Elemental crystals: volume per atom and density

The volume per atom and density shown here for 11 elemental crystals come from BLYP calculations run in GPAW 26.7.0.

```
crystal       volume per atom (Å³)  density (g/cm³)
Fe (bcc)                     11.78             7.87
Ir (fcc)                     15.13            21.10
W (fcc)                      16.96            18.00
Nb (bcc)                     18.82             8.20
Au (fcc)                     19.64            16.65
As (Pm-3m)                   21.97             5.66
Ge (diamond)                 25.46             4.74
Bi (bcc)                     34.12            10.17
Sn (diamond)                 39.16             5.03
Ca (bcc)                     42.27             1.57
Ba (bcc)                     67.02             3.40
```

The largest volume per atom in the table belongs to Ba (67.02 Å³), the smallest to Fe (11.78 Å³). Crystals with a larger volume per atom mostly have a lower density.

Compared with Fe, Au has the larger volume per atom (19.64 Å³ against 11.78 Å³), yet its density, at 16.65 g/cm³ against 7.87 g/cm³, is higher. The higher density of Au compared with Fe, despite its larger volume per atom, follows from its heavier atoms: the mean atomic mass is 196.97 u for Au and 55.84 u for Fe. Density being mean atomic mass over volume per atom, the heavier atoms outweigh the extra room.